# Distance to the site's neighbours, substitution energy and change in volume per atom for a set of point defects in crystals that contain sulfur

Each row gives the calculated distance to the site's neighbours, substitution energy and change in volume per atom of one of 8 point defects in crystals that contain sulfur (SevenNet-l3i5, SevenNet).

| crystal | crystal structure | defect | mean distance to neighbours (Å) | substitution energy (eV) | change in volume (%) |
|---|---|---|---|---|---|
| NaS | P6_3/mmc | P-doped, +1% biaxial strain in the (0001) plane, cell of 32 atoms | 2.1333 | 1.18 | 0.95 |
| Sn2SeS3 | Ima2 | Fe-doped, cell of 24 atoms | 2.3398 | 0.49 | -3.06 |
| Ga2Ag2TeS3 | C2 | P-doped, cell of 32 atoms | 2.3896 | 1.04 | 0.11 |
| ZnS | wurtzite | Hf-doped, cell of 36 atoms | 2.4307 | -0.36 | 1.98 |
| MnS | R-3m | As-doped, cell of 28 atoms | 2.5504 | 1.60 | -0.52 |
| TiSn3SeS7 | Cm | Bi-doped, cell of 24 atoms | 2.7553 | 0.79 | 2.10 |
| Cd2SeS | P3m1 | Cl-doped, cell of 36 atoms | 2.8405 | -0.47 | 1.00 |
| Zn2TeS | R3m | Cl-doped, cell of 28 atoms | 2.8573 | -0.06 | 2.63 |

In most pairs of crystals, the one with the larger change in volume per atom also has the larger distance to the site's neighbours. P-doped NaS goes against this: its change in volume per atom is larger than that of As-doped MnS (0.95 % against -0.52 %), yet its distance to the site's neighbours is smaller (2.1333 Å against 2.5504 Å). Of all entries, Cl-doped Zn2TeS has the largest change in volume per atom, at 2.63 %, while Fe-doped Sn2SeS3 has the smallest, at -3.06 %. Neutral defects only, and atoms are exchanged with the pure elements.